### Calculated maximum atomic spin moment, degree of spin polarisation near the Fermi level and Fermi velocity of crystals with the rock-salt structure

Consider the following 10 crystals with the rock-salt structure. Their maximum atomic spin moment, degree of spin polarisation near the Fermi level and Fermi velocity were calculated using FLEUR at the PBEsol level, and the results are given in the table. The mean atomic mass listed here is fixed by the formula and is not part of the computed data.

| crystal | mean atomic mass (u) | max. spin moment of an atom (μB) | degree of spin polarisation (%) | mean Fermi velocity (×10⁵ m/s) |
|---|---|---|---|---|
| GdS | 95 | 6.80 | 50.3 | 4.685 |
| TbTe | 143 | 5.61 | 93.1 | 0.601 |
| TbS | 95 | 5.69 | 92.9 | 0.709 |
| TbBi | 184 | 5.86 | 97.9 | 0.250 |
| EuS | 92 | 6.71 | 92.0 | 0.883 |
| CoH | 30 | 1.19 | 55.2 | 3.577 |
| TbSe | 119 | 5.64 | 93.3 | 0.648 |
| FeSi | 42 | 1.16 | 60.3 | 2.510 |
| MnO | 35 | 4.10 | 30.1 | 4.410 |
| DyAs | 119 | 4.83 | 98.2 | 0.264 |

The highest degree of spin polarisation near the Fermi level in the table belongs to DyAs, at 98.2 %, and the lowest to MnO, at 30.1 %. The Fermi velocity and the degree of spin polarisation near the Fermi level broadly move in opposite directions: the crystals with a higher Fermi velocity are, for the most part, those with a lower degree of spin polarisation near the Fermi level. This does not hold for every pair. Although the Fermi velocity of GdS (4.685 ×10⁵ m/s) is higher than that of MnO (4.410 ×10⁵ m/s), the degree of spin polarisation near the Fermi level of GdS is higher: 50.3 % against 30.1 %. Averaged over the 4 crystals that contain terbium, the degree of spin polarisation near the Fermi level comes to 94.3 %, compared with 64.3 % for the rest. Going down the group, the degree of spin polarisation near the Fermi level does not change monotonically: TbS 92.9 %, TbSe 93.3 %, TbTe 93.1 %.